Computed band gap, effective hole mass and formation energy for a set of crystals that contain oxygen

This memo collects calculated band gap, effective hole mass and formation energy for 6 crystals that contain oxygen. The calculations were run with PBEsol in Quantum ESPRESSO.

```
crystal,band gap (eV),hole mass (mₑ),formation energy (eV/atom)
SrNiO3 (P6_3mc),1.2,3.74,-1.7778
AlBi3O6 (Imm2),1.2,0.86,-1.5427
VGaO4 (C2/m),2.3,2.33,-2.1784
YNbSi2O8 (I-4),2.8,1.49,-2.9686
ZnSiO3 (Ibam),3.5,1.58,-2.2924
AlGaB2O6 (R-3),5.0,1.34,-2.5092
```

The formation energy and the band gap mostly move in opposite directions. A crystal with a higher formation energy usually has a smaller band gap. Compare ZnSiO3 and YNbSi2O8: the formation energy is higher for ZnSiO3 (-2.2924 eV/atom as opposed to -2.9686 eV/atom), yet the band gap of ZnSiO3 is larger, at 3.5 eV against 2.8 eV.